The table below lists the mean nearest-neighbour distance, minimum direct gap and effective hole mass of 6 crystals that contain copper, all calculated with MS2 in GPAW.

```
crystal    structure  mean nearest-neighbour distance (Å)  minimum direct gap (eV)  hole mass (mₑ)
NbCu3Se4       P-43m                                 2.44                    1.918             0.6
CsCu3S2        P-3m1                                 2.41                    1.639             0.6
GaCuS2      P6_3/mmc                                 2.22                    0.926             0.7
Na2InCuP2      P-4m2                                 2.71                    0.434             0.2
CuAgCl2          R3m                                 2.36                    0.401             1.0
CuAgCl2        P-4m2                                 2.40                    0.393             0.9
```

If you sort by effective hole mass, CuAgCl2 (R3m) comes out on top with 1.0 mₑ and Na2InCuP2 at the bottom with 0.2 mₑ. As a rough rule, crystals with a larger effective hole mass here tend to have a smaller mean nearest-neighbour distance, though not in every case. CuAgCl2 (R3m) and GaCuS2 go against the trend. The effective hole mass is larger for CuAgCl2 (R3m) (1.0 mₑ versus 0.7 mₑ), but the mean nearest-neighbour distance of CuAgCl2 (R3m) (2.36 Å) is larger than that of GaCuS2 (2.22 Å).